# The density of states near the Fermi level and product of resistivity and mean free path of crystals of two elements

The values in the table were not taken from experiment but calculated with PBEsol in GPAW: they gave the density of states near the Fermi level and product of resistivity and mean free path of 8 crystals of two elements.

\begin{tabular}{lrrr}
\hline
crystal & structure & DOS within 0.2 eV of the Fermi level (states/eV per atom) & resistivity × mean free path (×10⁻¹⁶ Ω m²) \\
\hline
NbV3 & P4/mmm & 1.77 & 3.8 \\
Cu2Ag & I4/mmm & 0.30 & 7.6 \\
VPt2 & Immm & 0.68 & 8.3 \\
TaW2 & P-3m1 & 0.43 & 8.6 \\
MnAl & P4/mmm & 0.54 & 9.7 \\
SrSi & Cmcm & 0.39 & 33.5 \\
LuBi & rock salt & 0.15 & 48.0 \\
CaGe2 & R-3m & 0.18 & 52.4 \\
\hline
\end{tabular}

The highest density of states near the Fermi level in the table belonged to NbV3, at 1.77 states/eV per atom, while LuBi had the lowest density of states near the Fermi level, at 0.15 states/eV per atom. The table showed a tendency for the product of resistivity and mean free path to be smaller in crystals whose density of states near the Fermi level was higher. This did not hold for MnAl and Cu2Ag. Although the density of states near the Fermi level was higher for MnAl (0.54 states/eV per atom) than for Cu2Ag (0.30 states/eV per atom), the product of resistivity and mean free path of MnAl (9.7 ×10⁻¹⁶ Ω m²) was larger than that of Cu2Ag (7.6 ×10⁻¹⁶ Ω m²).